Listed below are 9 crystals of four elements with their bulk modulus, mean nearest-neighbour distance, density and elastic constant C33. All values were calculated with PET-OMAD-S, using UPET.

| crystal | bulk modulus (GPa) | mean nearest-neighbour distance (Å) | density (g/cm³) | C33 (GPa) |
|---|---|---|---|---|
| InCuAu2Sn (P3m1) | 90.6 | 2.6994 | 11.85 | 136.63 |
| Hf2Nb2CN3 (P4mm) | 256.3 | 2.1703 | 11.12 | 544.71 |
| Li4CdPdPb2 (R3m) | 46.2 | 2.7682 | 7.52 | 94.25 |
| La3Si2N3O4 (I-4m2) | 143.9 | 2.1183 | 6.76 | 116.10 |
| Zn2CdHgTe4 (P3m1) | 43.8 | 2.6986 | 6.35 | 82.66 |
| Ga4InAs2P3 (R3m) | 68.8 | 2.3895 | 4.77 | 137.67 |
| AlIn2As2P (P3m1) | 61.4 | 2.5052 | 4.75 | 116.80 |
| YSc2AlN4 (P4/mmm) | 184.3 | 2.0934 | 4.74 | 397.70 |
| Al2GaAs2N (P3m1) | 86.3 | 2.1738 | 4.36 | 182.15 |

On the whole, the bulk modulus is higher where the elastic constant C33 is higher. Ga4InAs2P3 and La3Si2N3O4 are an exception. The elastic constant C33 of Ga4InAs2P3, 137.67 GPa, exceeds that of La3Si2N3O4, 116.10 GPa, yet the bulk modulus of Ga4InAs2P3 is lower: 68.8 GPa against 143.9 GPa. At the top of the range in bulk modulus stands Hf2Nb2CN3, with 256.3 GPa. At the bottom stands Zn2CdHgTe4, with 43.8 GPa.